# Calculated density, band gap and volume per atom for crystals that contain oxygen

r2SCAN+D3(BJ) calculations in the unnamed code supply the density, band gap and volume per atom for the 15 crystals that contain oxygen of this table. No calculation is needed for the mean atomic mass, which the formula fixes.

\begin{tabular}{lrrrrr}
\hline
crystal & structure & density (g/cm³) & mean atomic mass (u) & band gap (eV) & volume per atom (Å³) \\
\hline
Zn3Sn5O8 & P4mm & 5.720 & 57.36 & 0.00 & 16.650 \\
Cu2Bi2SeSO2 & P4mm & 8.722 & 86.01 & 0.76 & 16.374 \\
CdCuSn2O4 & P4mm & 6.846 & 59.67 & 0.00 & 14.473 \\
Ca3NbVO8 & Cm & 3.665 & 30.16 & 3.97 & 13.665 \\
Y2TaN3O & Immm & 7.357 & 59.54 & 0.56 & 13.440 \\
TaVO5 & Pmn2\_1 & 5.752 & 44.56 & 2.03 & 12.864 \\
Ca3V2O8 & C2/m & 3.525 & 26.93 & 3.93 & 12.688 \\
TaO2 & CdI2 type & 9.463 & 70.98 & 0.00 & 12.456 \\
NaWO3 & cubic perovskite & 7.306 & 50.97 & 0.00 & 11.584 \\
NaLiNb2O6 & R3 & 4.601 & 31.17 & 3.75 & 11.250 \\
ZnAl3GaCdO8 & R3m & 5.354 & 32.60 & 3.59 & 10.113 \\
V2O5 & C2/c & 4.281 & 25.98 & 1.64 & 10.078 \\
ScGa3O6 & R3 & 5.781 & 35.01 & 4.21 & 10.057 \\
AlCuO2 & P6\_3/mmc & 5.200 & 30.63 & 2.30 & 9.781 \\
H16C11O2 & P-1 & 1.295 & 6.22 & 3.15 & 7.970 \\
\hline
\end{tabular}

A larger band gap mostly goes with a lower mean atomic mass. Compared with V2O5, ScGa3O6 has the larger band gap (4.21 eV against 1.64 eV) and still the higher mean atomic mass (35.01 u against 25.98 u).